**Calculated minimum direct gap, lattice parameter a and elastic constant C33 of crystals of space group I-4m2**

This table contains calculated minimum direct gap, lattice parameter a and elastic constant C33 for 6 crystals of space group I-4m2. Method: WC. Program: SIESTA. The mean atomic mass derives from the composition alone and was not part of the calculations.

```
crystal	mean atomic mass (u)	minimum direct gap (eV)	a (Å)	C33 (GPa)
HfGeO4	53	2.9	3.834	234
Zn3TeS2	65	1.2	4.004	84
AlGa2As3	65	0.8	4.033	108
MgZn2Se3	65	1.7	4.089	73
Cd3TeS2	88	0.6	4.305	62
AlGa2Sb3	89	0.4	4.359	82
```

The highest elastic constant C33 in the table belongs to HfGeO4 (234 GPa), the lowest elastic constant C33 to Cd3TeS2 (62 GPa). Crystals with a higher elastic constant C33 tend to have a smaller lattice parameter a. An exception is AlGa2As3: its elastic constant C33 is higher than that of Zn3TeS2 (108 GPa against 84 GPa), but its lattice parameter a is larger (4.033 Å against 4.004 Å).